## Calculated longitudinal speed of sound, shear modulus and elastic constant C44 for crystals of four elements

The table lists longitudinal speed of sound, shear modulus and elastic constant C44 for 13 crystals of four elements. All values were calculated with PET-MAD-S 1.6 in UPET.

| crystal | longitudinal speed of sound (km/s) | shear modulus (GPa) | C44 (GPa) |
|---|---|---|---|
| NaLiV2O4 (P-3m1) | 8.353 | 117 | 87.4 |
| InCuSeS (P3m1) | 4.092 | 19 | 12.7 |
| Zn2HgTe2Se (P3m1) | 3.380 | 20 | 18.2 |
| Ga4Sb2AsP (P-42m) | 4.528 | 36 | 46.8 |
| V3W2MoSi3 (I4mm) | 5.975 | 100 | 83.7 |
| LuAuPF (R3m) | 4.471 | 47 | 31.3 |
| MgZrInRu (P4mm) | 4.480 | 46 | 59.3 |
| Cu2HgSnTe4 (I-4) | 3.264 | 17 | 25.1 |
| GaCuSeS (P-4) | 4.726 | 31 | 43.1 |
| In4Sb2PN (R3m) | 3.727 | 18 | 19.1 |
| TiWBC (R3m) | 6.819 | 161 | 193.2 |
| Nb2VCN2 (P3m1) | 8.419 | 194 | 164.3 |
| HfTa2WC4 (R3m) | 5.671 | 149 | 205.4 |

As a rule, a higher shear modulus comes with a higher elastic constant C44. The rule is not strict. Compare InCuSeS with Cu2HgSnTe4. InCuSeS has the higher shear modulus: 19 GPa against 17 GPa. Its elastic constant C44 is lower, though: 12.7 GPa against 25.1 GPa. HfTa2WC4 has the highest elastic constant C44, at 205.4 GPa. InCuSeS has the lowest, at 12.7 GPa.